For 7 crystals of space group Pmmn that contain silver, lattice parameter c and mean nearest-neighbour distance were calculated with PBE, using VASP. The results are tabulated below.

| crystal | c (Å) | mean nearest-neighbour distance (Å) |
|---|---|---|
| AgSn | 6.8747 | 2.999 |
| Ag3Sn | 5.2193 | 2.980 |
| CuAg2Sn | 5.2379 | 2.892 |
| AgPd | 5.7037 | 2.804 |
| TiAgPd2 | 4.8226 | 2.788 |
| AlAg | 5.5310 | 2.718 |
| Ag2BrF | 7.4648 | 2.547 |

Of all entries, Ag2BrF shows the largest lattice parameter c (7.4648 Å) and TiAgPd2 the smallest (4.8226 Å). Within these crystals, mean nearest-neighbour distance says little about lattice parameter c.